Crystals of four elements: effective hole mass, minimum direct gap and effective electron mass

Calculations with HSE06, performed in VASP, provide the effective hole mass, minimum direct gap and effective electron mass of the 11 crystals of four elements tabulated below. Structural relaxation had been performed separately, with r2SCAN, before the values reported here were computed. Mean atomic masses are also listed. They follow from the formula of each crystal rather than from the calculations.

<table>
<tr><th>crystal</th><th>structure</th><th>hole mass (mₑ)</th><th>mean atomic mass (u)</th><th>minimum direct gap (eV)</th><th>electron mass (mₑ)</th></tr>
<tr><td>ZrHf2TiO8</td><td>C2/m</td><td>2.04</td><td>52</td><td>4.1</td><td>1.08</td></tr>
<tr><td>CuSiAsS</td><td>R3m</td><td>0.37</td><td>50</td><td>1.3</td><td>0.26</td></tr>
<tr><td>Ga4SbAs2P</td><td>P-42m</td><td>0.14</td><td>73</td><td>0.9</td><td>0.08</td></tr>
<tr><td>Cs2BiSbO4</td><td>C2</td><td>3.40</td><td>83</td><td>3.3</td><td>0.92</td></tr>
<tr><td>Na2BiSbO4</td><td>C2</td><td>1.13</td><td>55</td><td>2.0</td><td>0.38</td></tr>
<tr><td>Hf2InPt2Sb</td><td>I-42d</td><td>0.41</td><td>164</td><td>1.2</td><td>0.65</td></tr>
<tr><td>ZrSi2GeO8</td><td>Pm</td><td>1.63</td><td>29</td><td>3.2</td><td>0.73</td></tr>
<tr><td>LaZnPO</td><td>R-3m</td><td>0.40</td><td>63</td><td>2.0</td><td>0.28</td></tr>
<tr><td>Hf2AlPt2Sb</td><td>I-42d</td><td>0.51</td><td>149</td><td>1.4</td><td>0.65</td></tr>
<tr><td>Ag2BiSbO4</td><td>C2</td><td>2.39</td><td>76</td><td>2.1</td><td>0.65</td></tr>
<tr><td>Al4SbAs2P</td><td>P-42m</td><td>0.26</td><td>51</td><td>1.2</td><td>0.22</td></tr>
</table>

Ordering the crystals by effective hole mass shows that the effective electron mass mostly follows. Those with a larger effective hole mass usually have a larger effective electron mass. A counterexample is provided by Na2BiSbO4 and Hf2InPt2Sb. The former has the larger effective hole mass, 1.13 mₑ as opposed to 0.41 mₑ, but the smaller effective electron mass, 0.38 mₑ as opposed to 0.65 mₑ. Among the entries, ZrHf2TiO8 has the largest effective electron mass, at 1.08 mₑ, and Ga4SbAs2P has the smallest effective electron mass, at 0.08 mₑ.